The calculations cover 8 crystals of space group P2_1/c that contain antimony. They were run with PBEsol in VASP. The table collects the resulting lattice parameter a, formation energy and minimum direct gap. The column for mean atomic mass comes from the chemical formula alone.

| crystal | mean atomic mass (u) | a (Å) | formation energy (eV/atom) | minimum direct gap (eV) |
|---|---|---|---|---|
| Sn2Sb2O7 | 54 | 5.5368 | -1.28 | 1.82 |
| BiSbO4 | 66 | 5.7409 | -1.36 | 1.44 |
| OsSbSe | 130 | 6.3819 | -0.22 | 1.27 |
| Zn3Sb2O8 | 44 | 5.8244 | -1.34 | 1.21 |
| RuSbS | 85 | 6.1767 | -0.53 | 1.09 |
| FeSbS | 70 | 5.9744 | -0.51 | 0.67 |
| CsSb | 127 | 7.6034 | -0.47 | 0.58 |
| AgSb2 | 117 | 6.8495 | 0.11 | 0.54 |

- Of all crystals in the table, CsSb has the largest lattice parameter a, at 7.6034 Å. The smallest lattice parameter a belongs to Sn2Sb2O7, at 5.5368 Å.
- A higher mean atomic mass usually means a larger lattice parameter a in this table. The link is a tendency, not an exact one.
- Sn2Sb2O7 and Zn3Sb2O8 do not fit the tendency. Sn2Sb2O7 has a higher mean atomic mass (54 u, against 44 u for Zn3Sb2O8). Its lattice parameter a is smaller all the same (5.5368 Å, against 5.8244 Å).
- The mean lattice parameter a is 5.7007 Å for the 3 crystals that contain oxygen. It is 6.5972 Å for the others.